### Computed formation energy and maximum zone-centre phonon frequency without LO shift of crystals that contain niobium

Below are the formation energy and maximum zone-centre phonon frequency without LO shift of 13 crystals that contain niobium. All values come from PBE calculations run in CP2K.

| crystal | structure | formation energy (eV/atom) | max. phonon at Γ, no LO shift (cm⁻¹) |
|---|---|---|---|
| Nb2Se5 | C2/m | -0.4465 | 299.1 |
| TaNbRu2 | P4/mmm | -0.2922 | 201.2 |
| NbB | Cmcm | -0.8220 | 592.6 |
| Li2NbVO6 | R3 | -2.4113 | 865.7 |
| Sr2NbSbO6 | P4/mmm | -2.2879 | 645.0 |
| TiNbSi2 | Pmmm | -0.4446 | 389.6 |
| Nb2S5 | C2/m | -0.6994 | 474.6 |
| ZrNbO4 | P-4m2 | -2.8289 | 629.5 |
| YTi2NbO8 | I-4 | -3.0077 | 748.8 |
| TaNbC2 | Imm2 | -0.2382 | 539.2 |
| NbMoGe4 | P4/mmm | -0.2014 | 242.3 |
| NbC | WC type | -0.1978 | 480.0 |
| NbAgIrMo | Pmm2 | 0.0692 | 240.2 |

Crystals with a higher maximum zone-centre phonon frequency without LO shift tend to have a lower formation energy, though not without exception. Compare TaNbC2 and Nb2Se5: the maximum zone-centre phonon frequency without LO shift is 539.2 cm⁻¹ for TaNbC2 and 299.1 cm⁻¹ for Nb2Se5, so TaNbC2 has the higher maximum zone-centre phonon frequency without LO shift. Its formation energy is nevertheless higher, at -0.2382 eV/atom against -0.4465 eV/atom. Of the crystals in the table, Li2NbVO6 has the highest maximum zone-centre phonon frequency without LO shift, at 865.7 cm⁻¹, and TaNbRu2 has the lowest maximum zone-centre phonon frequency without LO shift, at 201.2 cm⁻¹.

Not every crystal here is known to be makeable. Some exist only on paper, and calculations of this kind do not settle the question.